Here are calculated band gap, mean nearest-neighbour distance and density for 6 crystals of space group P-4m2 that contain selenium. The calculations were done with vdW-DF-cx in SIESTA 5.4.2. I took the mean atomic mass straight from the formula, not from the calculations.

| crystal | mean atomic mass (u) | band gap (eV) | mean nearest-neighbour distance (Å) | density (g/cm³) |
|---|---|---|---|---|
| Cd2TeSe | 107.85 | 0.55 | 2.6912 | 5.76 |
| GaAgSe2 | 83.88 | 0.00 | 2.5063 | 5.55 |
| Zn2TeSe | 84.33 | 1.01 | 2.5417 | 5.34 |
| Cd2SeS | 83.96 | 0.83 | 2.5835 | 5.12 |
| Zn2SeS | 60.45 | 1.74 | 2.3666 | 4.77 |
| Al3CuP2Se2 | 45.55 | 0.95 | 2.4000 | 3.51 |

The largest band gap in the table belongs to Zn2SeS (1.74 eV), the smallest to GaAgSe2 (0.00 eV). As a rule, the higher the density, the smaller the band gap, although the trend is not strict. One case against the trend: for Cd2TeSe the density is 5.76 g/cm³ and the band gap is 0.55 eV, for GaAgSe2 the density is 5.55 g/cm³ and the band gap is 0.00 eV. The higher density here comes with the larger band gap.